**Maximum atomic spin moment and change in volume per atom for a set of point defects in crystals that contain zirconium**

The table below lists the maximum atomic spin moment and change in volume per atom of 13 point defects in crystals that contain zirconium, calculated with PBE in VASP 6.6.1.

```
crystal    crystal structure                      defect  max. spin moment of an atom (μB)  change in volume (%)
ZrTi2N3                P-3m1  Fe-doped, cell of 24 atoms                              3.13                   0.1
ZrTiNi2O6                 R3  Sb-doped, cell of 40 atoms                              1.52                   3.9
Zr2FeB2               P4/mbm                       25% C                              0.84                  -1.7
ZrHf3O8                 Pmm2  Ta-doped, cell of 24 atoms                              0.66                  -0.1
ZrTi3O8                 P2/m   N-doped, cell of 24 atoms                              0.48                   1.2
ZrCdB2O6                 R-3  Ge-doped, cell of 40 atoms                              0.32                   2.4
ZrHfO4                 P-4m2                     6.25% F                              0.30                   0.8
Ca2ZrHfS6                 R3   P-doped, cell of 30 atoms                              0.29                   0.6
ZrNi5                  F-43m  Hf-doped, cell of 24 atoms                              0.26                  -0.3
ZrHfGe2O8                I-4  Al-doped, cell of 24 atoms                              0.11                  -0.2
ZrHfSi2O8                I-4  Ga-doped, cell of 24 atoms                              0.09                   2.8
ZrO2                P4_2/nmc  La-doped, cell of 24 atoms                              0.08                   4.8
Zr3HfO8                P-4m2                     8.33% Y                              0.04                   1.0
```

Comparing the change in volume per atom with the maximum atomic spin moment across the table reveals no clear pattern.